### Mean nearest-neighbour distance, density and density of states near the Fermi level for a set of crystals of space group P4/nmm

The table lists the mean nearest-neighbour distance, density and density of states near the Fermi level of 19 crystals of space group P4/nmm, calculated with PBEsol in VASP. The mean atomic mass is not a calculated quantity. It follows directly from the chemical formula.

<table>
<tr><th>crystal</th><th>mean nearest-neighbour distance (Å)</th><th>density (g/cm³)</th><th>DOS within 0.2 eV of the Fermi level (states/eV per atom)</th><th>mean atomic mass (u)</th></tr>
<tr><td>SrMgSi</td><td>2.95</td><td>3.08</td><td>0.108</td><td>46.7</td></tr>
<tr><td>BaMgGe</td><td>3.03</td><td>4.68</td><td>0.111</td><td>78.1</td></tr>
<tr><td>LaS2</td><td>2.88</td><td>5.18</td><td>0.168</td><td>67.7</td></tr>
<tr><td>YNiBC</td><td>1.87</td><td>6.01</td><td>0.194</td><td>42.6</td></tr>
<tr><td>CuAuAs</td><td>2.47</td><td>11.24</td><td>0.357</td><td>111.8</td></tr>
<tr><td>CuAuP</td><td>2.35</td><td>10.38</td><td>0.371</td><td>97.2</td></tr>
<tr><td>GdFePO</td><td>2.21</td><td>7.52</td><td>0.412</td><td>65.0</td></tr>
<tr><td>NbAlC</td><td>2.08</td><td>5.60</td><td>0.432</td><td>44.0</td></tr>
<tr><td>YIr2Si2</td><td>2.53</td><td>10.73</td><td>0.499</td><td>105.9</td></tr>
<tr><td>LaCoSi</td><td>2.54</td><td>6.55</td><td>0.512</td><td>75.3</td></tr>
<tr><td>LaPt2Si2</td><td>2.61</td><td>10.87</td><td>0.525</td><td>117.0</td></tr>
<tr><td>NbCrC</td><td>2.02</td><td>7.67</td><td>0.551</td><td>52.3</td></tr>
<tr><td>AlNi</td><td>2.40</td><td>5.78</td><td>0.573</td><td>42.8</td></tr>
<tr><td>Ta2Se</td><td>2.71</td><td>13.17</td><td>0.581</td><td>147.0</td></tr>
<tr><td>Nb2Cu3</td><td>2.58</td><td>8.99</td><td>0.820</td><td>75.3</td></tr>
<tr><td>ZrWN</td><td>2.19</td><td>11.27</td><td>0.878</td><td>96.4</td></tr>
<tr><td>ZrRuN</td><td>2.12</td><td>8.37</td><td>0.936</td><td>68.8</td></tr>
<tr><td>IrOsGe</td><td>2.51</td><td>16.62</td><td>1.052</td><td>151.7</td></tr>
<tr><td>NiAu</td><td>2.51</td><td>15.48</td><td>1.056</td><td>127.8</td></tr>
</table>

The data show a general trend of density rising with mean atomic mass. For BaMgGe and NbCrC the trend does not hold: BaMgGe has the higher mean atomic mass (78.1 u, 52.3 u for NbCrC), and its density of 4.68 g/cm³ is lower than the 7.67 g/cm³ of NbCrC. Despite heavier atoms, BaMgGe falls below NbCrC in density. This follows from the larger volume per atom, 27.7 Å³ against 11.3 Å³, as density is the ratio of mean atomic mass to volume per atom. For the subset of 3 crystals that contain gold, the mean density is 12.37 g/cm³. For the remaining crystals it is 8.26 g/cm³.